**Formation energy and density of states near the Fermi level of crystals that contain tungsten**

This table lists formation energy and density of states near the Fermi level for 8 crystals that contain tungsten, all calculated with PBE in GPAW.

```
crystal,structure,formation energy (eV/atom),DOS within 0.2 eV of the Fermi level (states/eV per atom)
Co6WMo,P4/mmm,-0.029,0.723
RuWN2,P3m1,0.195,0.605
W2Mo3,C2/m,0.000,0.576
AlW,P4/mmm,0.098,0.568
TiWGe2,P4mm,-0.156,0.530
WMoN2,I4mm,-0.114,0.478
BaWGe,P4/nmm,-0.105,0.442
Ta2WSi4Ge2,C2,-0.279,0.308
```

Roughly speaking, crystals with a higher formation energy tend to have a higher density of states near the Fermi level too. One exception is AlW against Co6WMo: AlW has the higher formation energy (0.098 eV/atom versus −0.029 eV/atom), but its density of states near the Fermi level is lower, 0.568 states/eV per atom versus 0.723 states/eV per atom.